### Band gap, density and formation energy for crystals of space group P1

Below are 15 crystals of space group P1 with their band gap, density and formation energy. Each value was computed in GPAW at the PBE level.

| crystal | band gap (eV) | density (g/cm³) | formation energy (eV/atom) |
|---|---|---|---|
| Si16GeC3 | 0.00 | 2.7 | 0.1478 |
| CoCuAs2P2 | 0.00 | 5.7 | -0.1255 |
| W2MoSi5Ge | 0.00 | 9.0 | -0.2506 |
| SiGe | 0.00 | 4.2 | 0.1808 |
| Al5Ga7C3 | 0.00 | 3.7 | 0.3016 |
| Si10GeSnC8 | 0.00 | 3.7 | 0.2367 |
| AlGa2SbAs2 | 0.29 | 4.7 | -0.2988 |
| Si16Ge3C | 0.35 | 2.9 | 0.0727 |
| Na3AgGe2S6 | 1.47 | 2.8 | -0.6842 |
| CdSiGeSnO7 | 2.12 | 5.2 | -1.8114 |
| Si3GeC2S2O2 | 2.29 | 2.7 | -0.6333 |
| Cs2Ga2TeS3 | 2.48 | 3.6 | -0.9875 |
| SiGeSnO6 | 2.87 | 3.8 | -1.8586 |
| Y2TaNbO8 | 2.89 | 6.6 | -3.1400 |
| CsRbSn4Br5Cl5 | 2.89 | 3.8 | -1.2401 |

In most cases, where the formation energy is higher, the band gap is smaller. The trend fails for Si16Ge3C against W2MoSi5Ge. Formation energy: 0.0727 eV/atom and -0.2506 eV/atom. Band gap: 0.35 eV and 0.00 eV. The band gap of Si16Ge3C is larger despite the higher formation energy. Group 1: the 4 crystals that contain oxygen, mean band gap 2.54 eV. Group 2: all others, mean band gap 0.68 eV. Calculations like these do not tell whether a crystal can actually be made. Several of the crystals here exist only on paper.